So far, 11 crystals of three elements have been calculated with PBEsol in GPAW, and their formation energy and net spin moment per atom are listed in the table. The mean atomic mass is not a calculated result but follows from the formula.

\begin{tabular}{lrrrr}
\hline
crystal & structure & formation energy (eV/atom) & mean atomic mass (u) & net moment per atom (μB) \\
\hline
FeCoPt2 & Pmm2 & -0.140 & 126.23 & 1.33 \\
LiTlFe2 & P6\_3/mmc & 0.423 & 80.75 & 1.18 \\
FeCoB & Cm & -0.336 & 41.86 & 0.94 \\
Mn3Ni3Sn2 & Amm2 & -0.017 & 72.29 & 0.86 \\
MnFeSn4 & I422 & -0.062 & 97.60 & 0.56 \\
MnAlIn & Fmmm & 0.005 & 65.58 & 0.47 \\
TiMnS4 & P2\_1/c & -0.754 & 38.51 & 0.33 \\
TiMoS4 & P-4m2 & -0.658 & 45.34 & 0.30 \\
Fe2WB4 & Immm & -0.407 & 48.40 & 0.18 \\
CaMnO3 & R-3 & -2.292 & 28.60 & 0.00 \\
LaCrO3 & R-3c & -2.847 & 47.78 & 0.00 \\
\hline
\end{tabular}

For formation energy, the range runs from -2.847 eV/atom for LaCrO3 up to 0.423 eV/atom for LiTlFe2. As a rule, a higher formation energy goes along with a larger net spin moment per atom in this table. Against this trend, MnAlIn has a higher formation energy than FeCoPt2 (0.005 eV/atom and -0.140 eV/atom), but its net spin moment per atom of 0.47 μB is smaller than the 1.33 μB of FeCoPt2. Averaged over the 5 crystals that contain iron, the formation energy is -0.104 eV/atom, compared with -1.094 eV/atom for all others.